Data brief on crystals of space group R3m: estimated Vickers hardness, longitudinal speed of sound, elastic constant C12 and elastic constant C13

The table lists 9 crystals of space group R3m with their estimated Vickers hardness, longitudinal speed of sound, elastic constant C12 and elastic constant C13. I calculated all values with PBEsol in VASP 6.6.1.

```
crystal      estimated Vickers hardness (GPa)  longitudinal speed of sound (km/s)  C12 (GPa)  C13 (GPa)
GaBAs2                                   9.73                                5.78       44.7      42.04
Al2GaIn2As5                              5.06                                4.73       40.6      34.90
InSiP                                    5.95                                5.51       46.8      36.68
AlB4As2P3                               13.59                                8.17       44.8      63.42
Al4SbAs2P                                5.59                                5.75       43.3      37.00
Al5As3P2                                 6.32                                6.47       50.1      41.30
In4Sb2AsP                                3.37                                3.80       35.7      29.29
GaIn4Sb2P3                               3.65                                4.10       39.5      33.20
Al2In3As3P2                              5.00                                4.91       44.2      36.69
```

For longitudinal speed of sound, the range runs from 3.80 km/s for In4Sb2AsP up to 8.17 km/s for AlB4As2P3. I see a tendency for a higher elastic constant C13 to go with a higher longitudinal speed of sound. It is not without exceptions. I note an exception in GaBAs2 and Al5As3P2. The elastic constant C13 is 42.04 GPa for GaBAs2 and 41.30 GPa for Al5As3P2, and the longitudinal speed of sound is 5.78 km/s and 6.47 km/s, so the longitudinal speed of sound of GaBAs2 is lower. The 5 crystals that contain indium have a mean longitudinal speed of sound of 4.61 km/s. The others average 6.54 km/s.